Calculated density of states near the Fermi level, density and lattice parameter a of crystals of space group Cmmm that contain carbon

This table covers 8 crystals of space group Cmmm that contain carbon. For each of them it gives the density of states near the Fermi level, density and lattice parameter a. The values come from PBEsol calculations run in SIESTA.

| crystal | DOS within 0.2 eV of the Fermi level (states/eV per atom) | density (g/cm³) | a (Å) |
|---|---|---|---|
| Nb2Al2CN3 | 0.25 | 6.08 | 6.033 |
| Ti2Nb2CN3 | 0.39 | 6.84 | 6.120 |
| Nb2V2CN3 | 0.57 | 7.22 | 6.074 |
| Ta2Nb2CN3 | 0.37 | 11.66 | 6.250 |
| Nb2W2CN3 | 0.52 | 12.04 | 6.165 |
| TiTa3C4 | 0.31 | 12.36 | 6.236 |
| ZrTa3C4 | 0.30 | 12.49 | 6.359 |
| Ta3NbC4 | 0.32 | 12.92 | 6.287 |

The density ranges from 6.08 g/cm³ for Nb2Al2CN3 to 12.92 g/cm³ for Ta3NbC4. Crystals with a larger lattice parameter a mostly have a higher density as well. Compare Ti2Nb2CN3 with Nb2V2CN3. Ti2Nb2CN3 has the larger lattice parameter a of the two, 6.120 Å against 6.074 Å. Its density is still lower, 6.84 g/cm³ against 7.22 g/cm³. This pair is an exception. The 4 crystals that contain tantalum have a mean density of 12.36 g/cm³. The others have a mean of 8.04 g/cm³.